Calculations with HSE06, run in VASP 6.6.1, supply the band gaps of the 12 crystals that contain arsenic in the table. We take the geometries from an earlier relaxation with PBE. The formula alone determines the mean atomic mass, so this column is not a calculated result.

```
crystal               mean atomic mass (u)  band gap (eV)
In2SbAs (R3m)                          107            0.0
Al5As2P3 (R3m)                          38            2.1
Cs2CuAsCl6 (Fm-3m)                      62            1.6
LiFeAsO4 (Pnma)                         29            2.4
Al2BAsN4 (Pm)                           24            2.2
AlGaAsP (I2_12_12_1)                    51            2.0
RuAs2 (Pnnm)                            84            1.0
BAs (rock salt)                         43            0.0
Ag4AsI (I4/mmm)                        106            0.0
Al2In2AsP3 (Pmm2)                       56            2.1
In2AsP (Cm)                             84            0.6
In5AsP3N (Cm)                           76            0.0
```

On the whole, the mean atomic mass falls as the band gap rises: where the band gap is larger, the mean atomic mass is mostly lower. RuAs2 and BAs run against this trend: RuAs2 has the larger band gap (1.0 eV against 0.0 eV), yet its mean atomic mass is higher, 84 u against 43 u. The 4 crystals that contain aluminium have a mean band gap of 2.1 eV, the others one of 0.7 eV.

Whether all of these crystals can be made is a question that calculations of this kind do not answer, and some of them exist only on paper.